Volume per atom, lattice parameter c, lattice parameter b and formation energy of crystals of space group P1 that contain tellurium

Below are 7 crystals of space group P1 that contain tellurium with their volume per atom, lattice parameter c, lattice parameter b and formation energy. All values were calculated in GPAW at the r2SCAN level.

```
crystal        volume per atom (Å³)   c (Å)   b (Å)  formation energy (eV/atom)
ZnCd2Hg3Te6                  34.044   7.920  7.9198                      -0.387
Al2CuAgTe4                   29.145   8.723  7.5363                      -0.381
Al2Cu2TeSeS2                 21.323  10.979  5.5780                      -0.755
Li2HgSiTeSe3                 26.124   8.484  7.1909                      -0.753
In2CdTe4                     35.984   8.921  7.7455                      -0.497
Al4Cu4TeSe3S4                20.677  10.874  5.5148                      -0.808
Al4Cu4Te3SeS4                21.997  11.048  5.6496                      -0.704
```

The largest lattice parameter b in the table is that of ZnCd2Hg3Te6 (7.9198 Å), the smallest that of Al4Cu4TeSe3S4 (5.5148 Å). Most crystals with a larger lattice parameter b have a larger volume per atom too, but the trend is not strict. Compare ZnCd2Hg3Te6 with In2CdTe4: ZnCd2Hg3Te6 has the larger lattice parameter b (7.9198 Å against 7.7455 Å) but the smaller volume per atom (34.044 Å³ against 35.984 Å³). Split by whether they contain sulfur: 3 crystals do, with a mean lattice parameter b of 5.5808 Å, and the rest average 7.5981 Å.